Values of density and mean nearest-neighbour distance for crystals of space group R3m

The density and mean nearest-neighbour distance shown here for 14 crystals of space group R3m come from PBEsol+D3 calculations run in SIESTA. The mean atomic mass isn't a calculated result. It follows directly from the formula.

| crystal | density (g/cm³) | mean nearest-neighbour distance (Å) | mean atomic mass (u) |
|---|---|---|---|
| NaHO | 2.3 | 1.386 | 13.3 |
| ZnSiN2 | 4.9 | 1.776 | 30.4 |
| Mg2Zn3O5 | 4.6 | 1.966 | 32.5 |
| Mg5Se2S3 | 2.6 | 2.476 | 37.6 |
| Al2Ga3P5 | 3.4 | 2.360 | 41.8 |
| AlGaIn2As4 | 5.1 | 2.510 | 78.3 |
| ZnCdSe2 | 5.6 | 2.492 | 83.9 |
| In2SeS | 5.2 | 2.593 | 85.2 |
| BiSbS3 | 5.9 | 2.749 | 85.4 |
| ZnSnSe2 | 5.5 | 2.558 | 85.5 |
| In4SbAsP2 | 5.3 | 2.591 | 89.7 |
| GaSbTeSe2 | 6.4 | 2.741 | 95.4 |
| BiSbSe3 | 7.0 | 2.873 | 113.5 |
| BiSbTe3 | 7.4 | 3.067 | 142.7 |

The mean atomic mass and the mean nearest-neighbour distance mostly move together, so a higher mean atomic mass usually means a larger mean nearest-neighbour distance. Compare ZnSnSe2 with In2SeS. Although the mean atomic mass of ZnSnSe2 is higher (85.5 u against 85.2 u), its mean nearest-neighbour distance is smaller, at 2.558 Å against 2.593 Å. In4SbAsP2 and BiSbS3 also go against the trend. In4SbAsP2 has the higher mean atomic mass (89.7 u against 85.4 u), yet its mean nearest-neighbour distance is smaller (2.591 Å against 2.749 Å). The largest mean nearest-neighbour distance in the table belongs to BiSbTe3, at 3.067 Å, and the smallest mean nearest-neighbour distance belongs to NaHO, at 1.386 Å. Here the mean nearest-neighbour distance rises steadily as one element moves down its group: BiSbS3 2.749 Å, BiSbSe3 2.873 Å, BiSbTe3 3.067 Å.